# Computed minimum direct gaps of crystals of space group R-3m

The following 10 crystals of space group R-3m were calculated with PBE in CP2K 2026.2, and the table reports their minimum direct gaps. Structural relaxation was carried out beforehand with PBEsol, and the resulting structures were used without further change. The mean atomic mass column follows from the formula of each crystal and is included for reference.

```
crystal,minimum direct gap (eV),mean atomic mass (u)
InCo3SnS2,0.4,68
CdPb3Te4,0.6,156
Ga3In2N5,0.8,51
Y2ScAlN4,1.2,38
Sc3InN4,1.7,38
KRhO2,1.7,44
AgBiO2,2.0,87
CuScO2,2.1,35
MgGeN2,2.8,31
SiC4,3.0,15
```

The minimum direct gap is largest for SiC4 and smallest for InCo3SnS2, with values of 3.0 eV and 0.4 eV respectively. In general, the minimum direct gap falls as the mean atomic mass rises, though not in every case.

One departure concerns AgBiO2 and Y2ScAlN4. The mean atomic mass is 87 u for AgBiO2 and 38 u for Y2ScAlN4, while the minimum direct gap is 2.0 eV and 1.2 eV respectively, so the minimum direct gap of AgBiO2 is larger despite the higher mean atomic mass. Of the crystals in the table, 3 contain indium. Their mean minimum direct gap is 1.0 eV, while that of the rest is 1.9 eV.